We calculated the basal-plane product of resistivity and mean free path, bulk modulus and c-axis Drude plasma energy of 10 crystals that contain carbon. The method was PBE, and the program was VASP.

| crystal | basal-plane product of resistivity and mean free path (×10⁻¹⁶ Ω m²) | bulk modulus (GPa) | c-axis Drude plasma energy (eV) |
|---|---|---|---|
| TaC (rock salt) | 7.0 | 326.41 | 8.148 |
| HfTa2C3 (P-3m1) | 10.5 | 294.17 | 5.852 |
| TiTaC2 (P4/mmm) | 9.4 | 290.62 | 6.212 |
| ZrWC2 (P-6m2) | 37.7 | 289.48 | 4.307 |
| TiVC2 (P4/mmm) | 10.4 | 275.46 | 5.473 |
| Zr2HfCN2 (I4mm) | 8.8 | 246.22 | 4.528 |
| HfTi2C3 (I4/mmm) | 32.2 | 240.47 | 3.250 |
| MoSiC2 (P-4m2) | 7.6 | 204.50 | 4.776 |
| NbSiC2 (P3m1) | 12.5 | 193.99 | 4.360 |
| TiVC (R3m) | 9.9 | 169.50 | 4.389 |

The bulk modulus of TaC is the highest in this set, at 326.41 GPa. At the other end, TiVC has a bulk modulus of 169.50 GPa. There is a tendency for bulk modulus and c-axis Drude plasma energy to move in the same direction. Crystals with a higher bulk modulus mostly show a higher c-axis Drude plasma energy. ZrWC2 and MoSiC2 run against this trend. ZrWC2 has the higher bulk modulus (289.48 GPa against 204.50 GPa). Yet its c-axis Drude plasma energy is lower, at 4.307 eV against 4.776 eV. The 3 crystals that contain tantalum have a mean bulk modulus of 303.73 GPa. For the others, the mean is 231.37 GPa.